Crystals that contain zinc: maximum zone-centre phonon frequency without LO shift, minimum optical phonon frequency and elastic constant C12

Here we look at 9 crystals that contain zinc. Their maximum zone-centre phonon frequency without LO shift, minimum optical phonon frequency and elastic constant C12 were calculated in SevenNet with SevenNet-l3i5, and the table below shows the results. Unlike the other columns, the mean atomic mass was not calculated but simply follows from the formula of each crystal.

<table>
<tr><th>crystal</th><th>mean atomic mass (u)</th><th>max. phonon at Γ, no LO shift (cm⁻¹)</th><th>min. optical phonon at Γ (cm⁻¹)</th><th>C12 (GPa)</th></tr>
<tr><td>HfZn2SiO6 (R3)</td><td>43.3</td><td>672</td><td>104.0</td><td>139</td></tr>
<tr><td>Zn2GeSnO6 (R3)</td><td>41.8</td><td>658</td><td>108.0</td><td>146</td></tr>
<tr><td>ZnBi2O6 (P4_2/mnm)</td><td>64.4</td><td>604</td><td>56.5</td><td>96</td></tr>
<tr><td>Mg5Zn2O7 (I4/mmm)</td><td>26.0</td><td>551</td><td>87.7</td><td>71</td></tr>
<tr><td>Ca3ZnO4 (Pm-3m)</td><td>31.2</td><td>404</td><td>−187.6</td><td>71</td></tr>
<tr><td>TaNb3Zn2Ge4Sb2 (I4mm)</td><td>93.7</td><td>296</td><td>40.2</td><td>70</td></tr>
<tr><td>ZnGaCu2 (P4/mmm)</td><td>65.5</td><td>198</td><td>99.1</td><td>97</td></tr>
<tr><td>ZnAlAu (half-Heusler)</td><td>96.4</td><td>187</td><td>126.6</td><td>81</td></tr>
<tr><td>Zn2AuPtGe2 (R-3m)</td><td>111.3</td><td>150</td><td>23.7</td><td>78</td></tr>
</table>

As for the minimum optical phonon frequency, the two ends of the range are marked by ZnAlAu with 126.6 cm⁻¹ and by Ca3ZnO4 with −187.6 cm⁻¹. If you plot the elastic constant C12 against the minimum optical phonon frequency, most points follow a rising trend, so a higher minimum optical phonon frequency usually means a higher elastic constant C12. You can see an exception in ZnAlAu and HfZn2SiO6: ZnAlAu has the higher minimum optical phonon frequency of the two, 126.6 cm⁻¹ compared with 104.0 cm⁻¹, and still its elastic constant C12 (81 GPa) is lower than that of HfZn2SiO6 (139 GPa). A negative number in this table of phonon frequencies does not describe a real vibration with a minus sign but an imaginary frequency, and its presence means the structure would not stay in this form.